Each of the 6 sheets that contain titanium in the table has its density of states near the Fermi level, layer spacing and interlayer binding energy from a calculation with PBE+D3(BJ), run in VASP 6.6.1.

| crystal | form | DOS within 0.2 eV of the Fermi level (states/eV per atom) | layer spacing (Å) | binding energy of the two layers (J/m²) |
|---|---|---|---|---|
| TiS2 | turned 180°, S over S | 0.140 | 6.12 | 0.34 |
| TiSeS | parallel, Se over Ti | 0.250 | 6.00 | 0.44 |
| TiSe2 | turned 180°, Se over a deeper Se | 0.301 | 6.08 | 0.49 |
| TiTeSe | parallel, Se over Se | 0.427 | 6.27 | 0.55 |
| TiTe2 | turned 180°, Te over a deeper Te | 0.492 | 6.64 | 0.54 |
| ZrTiBr2 | parallel, Br over Ti | 0.601 | 9.33 | 0.37 |

The density of states near the Fermi level ranges from 0.140 states/eV per atom for TiS2 to 0.601 states/eV per atom for ZrTiBr2. There is a tendency for the layer spacing to be larger in crystals whose density of states near the Fermi level is higher. The tendency does not hold for TiSeS and TiS2. The density of states near the Fermi level of TiSeS is higher (0.250 states/eV per atom against 0.140 states/eV per atom), but its layer spacing is smaller (6.00 Å against 6.12 Å).